# Change in volume per atom and gap between filled and empty levels of tin-doped crystals that contain carbon

The change in volume per atom and gap between filled and empty levels given here for 7 tin-doped crystals that contain carbon were calculated, with PBEsol as the method and VASP as the code.

```
crystal  crystal structure                      defect  change in volume (%)  gap between filled and empty levels (eV)
MgAl2C2              P-3m1  Sn-doped, cell of 30 atoms                 3.198                                       0.0
ScAl3C3           P6_3/mmc  Sn-doped, cell of 42 atoms                 1.428                                       0.0
ZrC                 P6_3mc  Sn-doped, cell of 36 atoms                 0.207                                       0.6
Mg2C3                 Pnnm  Sn-doped, cell of 30 atoms                 4.091                                       1.4
C                     Ia-3  Sn-doped, cell of 32 atoms                 9.422                                       1.5
Si2CN4                Aea2  Sn-doped, cell of 28 atoms                -2.952                                       1.9
SiC               wurtzite  Sn-doped, cell of 48 atoms                 1.896                                       2.1
```

The gap between filled and empty levels does not follow the change in volume per atom in any clear way in this set.